For each of 11 point defects in crystals that contain oxygen, the maximum atomic spin moment and gap between filled and empty levels were calculated with PBE in SIESTA and entered in the table below. The crystal structures had been relaxed beforehand with PBEsol.

| crystal | crystal structure | defect | max. spin moment of an atom (μB) | gap between filled and empty levels (eV) |
|---|---|---|---|---|
| HfSO | P2_13 | Hf vacancy, cell of 23 atoms | 0.039 | 0.00 |
| LaYTa2O8 | P2 | W-doped, cell of 24 atoms | 0.664 | 0.13 |
| ScZnGaO4 | R3m | Ga vacancy, cell of 27 atoms | 0.343 | 0.00 |
| SiGe3O8 | C2/m | Bi-doped, cell of 36 atoms | 0.195 | 0.00 |
| LaNbO4 | C2/c | Nb interstitial, cell of 25 atoms | 0.393 | 0.11 |
| SiGeN2O | Cm | 16.7% Al | 0.239 | 0.02 |
| ScIn2Cu3O6 | C2/m | H interstitial, cell of 37 atoms | 0.201 | 0.00 |
| Mg4SiGeO8 | P3m1 | Mg vacancy (site 2 of 2), cell of 27 atoms | 0.359 | 0.00 |
| ZrO2 | P4_2/nmc | Zr vacancy, cell of 23 atoms | 0.659 | 0.26 |
| HfO2 | P2_1/c | 6.25% N | 0.751 | 0.63 |
| Si2GeO6 | C2 | Ge vacancy, cell of 35 atoms | 0.910 | 0.28 |

Sorting the table by gap between filled and empty levels shows the maximum atomic spin moment increasing for the most part. A departure from this is found for SiGeN2O with 16.7% Al and the Mg vacancy in Mg4SiGeO8. Although the gap between filled and empty levels of SiGeN2O with 16.7% Al is larger (0.02 eV versus 0.00 eV), its maximum atomic spin moment is smaller (0.239 μB versus 0.359 μB).